# Lattice parameter a and minimum optical phonon frequency for a set of crystals with the Heusler structure

I calculated lattice parameter a and minimum optical phonon frequency for 10 crystals with the Heusler structure with PET-MAD-S 1.6, using UPET 0.3.1. The results are collected in the table below. I derived the mean atomic mass from each formula. It is not a calculated result.

```
crystal,mean atomic mass (u),a (Å),min. optical phonon at Γ (cm⁻¹)
LaAlHg2,141.8,7.27,80
Li2CdGe,49.7,6.39,85
Sr2AuP,100.8,7.50,75
LaTlHg2,186.1,7.47,71
Li2AlAg,37.2,6.26,127
Li2CdSn,61.2,6.65,78
LiPd2Ge,73.1,6.03,118
CuAuPt2,162.7,6.25,94
CuHgPt2,163.6,6.32,97
Li2CdPb,83.4,6.79,64
```

The largest value of minimum optical phonon frequency in this set, 127 cm⁻¹, is that of Li2AlAg. The smallest, 64 cm⁻¹, is that of Li2CdPb. As a rule, the lattice parameter a is smaller where the minimum optical phonon frequency is higher, though not in every case. This does not hold for Sr2AuP and Li2CdPb. Although Sr2AuP has the higher minimum optical phonon frequency (75 cm⁻¹ against 64 cm⁻¹), its lattice parameter a of 7.50 Å is larger than that of Li2CdPb, 6.79 Å. For the series Li2CdGe 85 cm⁻¹, Li2CdSn 78 cm⁻¹, Li2CdPb 64 cm⁻¹, in which one element moves down its group, I find that the minimum optical phonon frequency decreases steadily.